**Films with (010) faces compared by band gap and ionisation energy**

Values for band gap and ionisation energy of 11 films with (010) faces come from PBE0@PBE calculations run in GPAW. The crystal structures used here were relaxed with PBE first.

```
crystal         crystal structure    film  band gap (eV)  ionisation energy (eV)
SnPb2SeS2(010)                 Cm   6.4 Å            1.7                   5.107
ZrO2(010)                  P2_1/c   5.2 Å            4.4                   5.449
LaYO3(010)                 P2_1/m   3.8 Å            5.3                   6.244
Mg2ZnO3(010)                 Immm   6.4 Å            4.7                   6.825
Cd4SeS3(010)                   Cm   4.2 Å            3.9                   7.122
Ta2O5(010)                   Pmmn  19.7 Å            3.6                   7.228
ZrHfO4(010)                P2_1/m   7.2 Å            6.2                   7.556
Si2N2O(010)                Cmc2_1   5.5 Å            4.7                   7.670
YNbO4(010)                   C2/c  16.6 Å            6.1                   8.745
HfSnO4(010)                P2_1/m   7.0 Å            5.2                   8.849
SrMgF4(010)                Cmc2_1  22.1 Å            9.2                  10.165
```

The largest band gap belongs to SrMgF4(010) (9.2 eV) and the smallest to SnPb2SeS2(010) (1.7 eV). Where the ionisation energy is higher, the band gap is mostly larger as well. Compare Ta2O5(010) and LaYO3(010): the ionisation energy of Ta2O5(010) is higher (7.228 eV against 6.244 eV), while its band gap is smaller (3.6 eV against 5.3 eV).